Density of states near the Fermi level and substitution energy of point defects in crystals that contain platinum

We worked through 10 point defects in crystals that contain platinum in Quantum ESPRESSO 7.5, computing the density of states near the Fermi level and substitution energy of each with PBEsol, and the results went into the table below.

| crystal | crystal structure | defect | DOS within 0.4 eV of the Fermi level (states/eV per atom) | substitution energy (eV) |
|---|---|---|---|---|
| CuPt7 | Fm-3m | Ag-doped, cell of 32 atoms | 1.176 | 0.5 |
| LiGa2Pt | Heusler | Mg-doped, cell of 32 atoms | 0.239 | −0.2 |
| PtTe | R-3m | Br-doped, +1% biaxial strain in the (0001) plane, cell of 28 atoms | 0.451 | 0.3 |
| AuPt3 | Cmmm | Ga-doped, cell of 32 atoms | 1.042 | −2.0 |
| Pt2Si | I4/mmm | Al-doped, cell of 24 atoms | 0.282 | −0.3 |
| ZrTi2PtSi4 | Pm | Ag-doped, cell of 32 atoms | 0.582 | 1.4 |
| Pt | fcc | Li-doped, cell of 27 atoms | 1.341 | −1.6 |
| PtBi2 | P31m | Ge-doped, cell of 27 atoms | 0.419 | 0.2 |
| Zn2AuPtGe2 | R3m | Al-doped, cell of 24 atoms | 0.377 | −0.6 |
| In2Pt8As | P4/mmm | Pb-doped, cell of 44 atoms | 0.436 | 1.2 |

Here density of states near the Fermi level did not follow substitution energy in either direction in any clear way. For density of states near the Fermi level, the range ran from 0.239 states/eV per atom for Mg-doped LiGa2Pt up to 1.341 states/eV per atom for Li-doped Pt.

The defects were neutral, and their energies were for atoms exchanged with the pure elements.